### Maximum atomic spin moment, maximum gap near the Fermi level and change in volume per atom of point defects in crystals that contain nitrogen from calculation

The table lists the maximum atomic spin moment, maximum gap near the Fermi level and change in volume per atom of 9 point defects in crystals that contain nitrogen, calculated with HSE06 in the unnamed code.

```
crystal       crystal structure                      defect  max. spin moment of an atom (μB)  max. gap near the Fermi level (eV)  change in volume (%)
BN                     wurtzite  Ni-doped, cell of 72 atoms                             1.720                                3.20                   2.1
Si2N2O                   Cmc2_1  Co-doped, cell of 40 atoms                             3.096                                3.08                   1.4
LiH3C3N3ClO3                R3m   S-doped, cell of 56 atoms                             0.516                                2.71                   1.9
AlN                    wurtzite  Mn-doped, cell of 72 atoms                             3.397                                2.23                   0.4
TaNO                       C2/m  Ge-doped, cell of 36 atoms                             0.601                                1.74                  -0.9
GaN                    wurtzite  Pt-doped, cell of 36 atoms                             1.248                                1.73                   1.5
CuCSN                       R3m                    6.25% Cd                             0.215                                1.56                   3.5
Mg3BN3                 P6_3/mmc                    16.7% Ge                             0.189                                1.23                   2.1
AlGaPN                   Pmn2_1                    12.5% Mn                             3.741                                0.44                  -0.4
```

A plot of the maximum gap near the Fermi level against the maximum atomic spin moment would show no clear trend for this set. Averaged over the 3 crystals that contain oxygen, the maximum gap near the Fermi level is 2.51 eV, compared with 1.73 eV for the rest. In this set, AlGaPN with 12.5% Mn has the smallest maximum gap near the Fermi level, 0.44 eV, and Ni-doped BN the largest, 3.20 eV.